# The bulk modulus, elastic constant C11, elastic constant C13 and density of crystals of two elements

Using the unnamed code at the LDA level, the bulk modulus, elastic constant C11, elastic constant C13 and density were worked out for 6 crystals of two elements, as the table shows.

\begin{tabular}{lrrrrr}
\hline
crystal & structure & bulk modulus (GPa) & C11 (GPa) & C13 (GPa) & density (g/cm³) \\
\hline
CdO & wurtzite & 112.0 & 152 & 103.9 & 6.9 \\
MgO & wurtzite & 102.6 & 205 & 110.5 & 2.9 \\
Si11Ge & R3 & 94.8 & 188 & 38.5 & 2.7 \\
Si3Ge & P-4m2 & 90.7 & 180 & 60.0 & 3.2 \\
TlAg & P4/mmm & 70.3 & 75 & 71.9 & 12.5 \\
SnTe & R3m & 50.4 & 93 & 38.3 & 6.7 \\
\hline
\end{tabular}

The density ranged from 2.7 g/cm³ for Si11Ge to 12.5 g/cm³ for TlAg. Crystals with a higher density mostly had a lower elastic constant C11. A counterexample came from CdO and SnTe: with 6.9 g/cm³ the density of CdO was higher than the 6.7 g/cm³ of SnTe, but its elastic constant C11 of 152 GPa was higher than 93 GPa.